Crystals of space group P3m1: calculated elastic constant C11, minimum optical phonon frequency, elastic constant C13 and mean nearest-neighbour distance

The table below collects the elastic constant C11, minimum optical phonon frequency, elastic constant C13 and mean nearest-neighbour distance of 12 crystals of space group P3m1, all of which were calculated at the MACE-MPA-0 level with MACE.

| crystal | C11 (GPa) | min. optical phonon at Γ (cm⁻¹) | C13 (GPa) | mean nearest-neighbour distance (Å) |
|---|---|---|---|---|
| Co3CuAg2 | 225 | 23 | 65.3 | 2.57 |
| ZnPbAsP | 89 | 49 | 13.4 | 2.53 |
| Mg2Zn3CdTe6 | 62 | 21 | 23.8 | 2.74 |
| TaCo2Cu | 228 | 56 | 68.9 | 2.51 |
| Ni2CuSn | 235 | 42 | 87.5 | 2.55 |
| Lu2YSc3O9 | 259 | 58 | 108.1 | 2.18 |
| Zn3PbS4 | 82 | 14 | 25.9 | 2.42 |
| Ga3SbAs4 | 85 | 13 | 33.0 | 2.53 |
| LaGdO3 | 194 | 90 | 79.0 | 2.37 |
| Zn2Cd3CuO6 | 134 | 14 | 82.2 | 2.06 |
| Cu2Ag2Au3Sn2 | 113 | 23 | 68.8 | 2.77 |
| BaSrSnPbO6 | 43 | −132 | −23.9 | 2.21 |

The elastic constant C11 spans the range from 43 GPa for BaSrSnPbO6 to 259 GPa for Lu2YSc3O9. On the whole, the elastic constant C11 and the elastic constant C13 rise together: where the elastic constant C11 is higher, the elastic constant C13 is usually higher too. One pair that goes against it is Co3CuAg2 and Zn2Cd3CuO6. Although Co3CuAg2 has the higher elastic constant C11, 225 GPa compared with 134 GPa, its elastic constant C13 of 65.3 GPa is lower than the 82.2 GPa of Zn2Cd3CuO6. Those 3 crystals in the table that contain lead show a mean elastic constant C11 of 71 GPa, the rest one of 171 GPa.

In the table of phonon frequencies, negative values denote imaginary frequencies, and their presence indicates that the structure is not stable in this form.